Log entry: density and volume per atom of crystals that contain oxygen

This entry collects density and volume per atom of 17 crystals that contain oxygen. We calculated everything with PET-OMat-S, using UPET. For the mean atomic mass, the formula is all we need, so it isn't a result of the calculations.

\begin{tabular}{lrrr}
\hline
crystal & mean atomic mass (u) & density (g/cm³) & volume per atom (Å³) \\
\hline
SnO2 (I4/mmm) & 50.2 & 2.782 & 29.987 \\
SrBiO3 (C2/m) & 68.9 & 7.064 & 16.202 \\
SiGeO4 (P1) & 27.5 & 2.824 & 16.142 \\
ZnSnO2 (P-4m2) & 54.0 & 5.641 & 15.902 \\
ZnCdO2 (P3m1) & 52.4 & 5.956 & 14.623 \\
ZrTiPb2O6 (I4mm) & 64.9 & 7.633 & 14.130 \\
YNbO4 (Cmmm) & 41.0 & 4.980 & 13.659 \\
Sr2TiSnO6 (Pmm2) & 43.8 & 5.510 & 13.193 \\
Zr2Hf4SiGeO16 (P-4m2) & 52.2 & 6.964 & 12.449 \\
MgZn3O4 (Cc) & 35.6 & 4.777 & 12.358 \\
NaY2FeO6 (R-3) & 35.3 & 4.751 & 12.325 \\
Ta3NbO8 (Immm) & 63.6 & 8.754 & 12.073 \\
LiCuO (I4/mmm) & 28.8 & 4.138 & 11.569 \\
Hf3SnO8 (Amm2) & 65.2 & 9.437 & 11.469 \\
YAlO3 (cubic perovskite) & 32.8 & 5.317 & 10.236 \\
Li16Sb2N8O (R-3) & 17.9 & 3.001 & 9.892 \\
Be4TeO7 (F-43m) & 23.0 & 4.072 & 9.368 \\
\hline
\end{tabular}

Mean atomic mass and density tend to go up together here: where the mean atomic mass is higher, the density is mostly higher as well. Not every pair follows it. For SnO2 the mean atomic mass is 50.2 u and for YAlO3 it is 32.8 u, but the density of SnO2 (2.782 g/cm³) is lower than that of YAlO3 (5.317 g/cm³).

SnO2 has the heavier atoms, yet it is less dense than YAlO3. The reason is that they take up more room, 29.987 Å³ per atom against 10.236 Å³, and density is mean atomic mass divided by volume per atom. The density of Hf3SnO8 is highest in the table at 9.437 g/cm³, while that of SnO2 is lowest at 2.782 g/cm³.